Below are 9 films that contain indium. For each one, the table gives minimum direct gap, ionisation energy and electron affinity. The values come from r2SCAN calculations in VASP. The crystal structures were relaxed beforehand with LDA.

| crystal | crystal structure | film | minimum direct gap (eV) | ionisation energy (eV) | electron affinity (eV) |
|---|---|---|---|---|---|
| InN(10-10) | wurtzite | 12.2 Å | 0.352 | 5.13 | 4.78 |
| Ga2In2As3P(11-20) | R3m | 6.1 Å | 0.797 | 5.22 | 4.71 |
| InSb(110) | zinc blende | 13.7 Å | 0.946 | 4.72 | 3.82 |
| GaInN2(11-20) | – | 8 Å, In at the surface | 1.123 | 5.50 | 4.37 |
| Al5InSb6(10-10) | P31m | 19.6 Å | 1.399 | 4.97 | 3.87 |
| GaInSb2(100) | Pmn2_1 | 8.8 Å | 1.544 | 4.97 | 3.76 |
| AlInAsP(11-20) | R3m | 10.1 Å | 1.612 | 5.41 | 4.28 |
| Y2Ga5In3N10(11-20) | – | 8 Å, Y at the surface | 1.618 | 3.74 | 2.13 |
| InAlN2(110) | I-42d | 9.9 Å | 1.676 | 5.45 | 3.98 |

The largest electron affinity in the table belongs to InN(10-10). The smallest belongs to Y2Ga5In3N10(11-20). As a rule, a higher ionisation energy comes with a larger electron affinity. The rule is not strict. Compare InAlN2(110) with InN(10-10). InAlN2(110) has the higher ionisation energy: 5.45 eV against 5.13 eV. Its electron affinity is smaller, though: 3.98 eV against 4.78 eV.